For 7 point defects in crystals that contain carbon, change in volume per atom, distance to the site's neighbours and density of states near the Fermi level were calculated with PBE using Quantum ESPRESSO 7.5. The results are given below.

```
crystal	crystal structure	defect	change in volume (%)	mean distance to neighbours (Å)	DOS within 0.4 eV of the Fermi level (states/eV per atom)
Si4GeC3	P-43m	25% N	-5.75	1.94	0.049
GePb2C	R3m	B-doped, cell of 28 atoms	-0.29	2.44	0.281
ZrTiC2	R-3m	Hf-doped, cell of 28 atoms	-0.28	2.30	0.167
HfNb3Al2C2	P3m1	25% Ga	-0.23	3.02	0.360
Mo4BP2C	P-3m1	S-doped, cell of 32 atoms	0.36	2.64	0.650
HfTiC	R3m	14.3% P, +0.5% biaxial strain in the (0001) plane	1.26	2.42	0.629
Ti3CN2	P-3m1	25% P	9.23	2.52	0.413
```

Of all entries, S-doped Mo4BP2C shows the highest density of states near the Fermi level (0.650 states/eV per atom) and Si4GeC3 with 25% N the lowest (0.049 states/eV per atom). A larger change in volume per atom mostly goes with a higher density of states near the Fermi level in this table. Compared with S-doped Mo4BP2C, Ti3CN2 with 25% P has a larger change in volume per atom (9.23 % against 0.36 %) but a lower density of states near the Fermi level (0.413 states/eV per atom against 0.650 states/eV per atom), contrary to the tendency.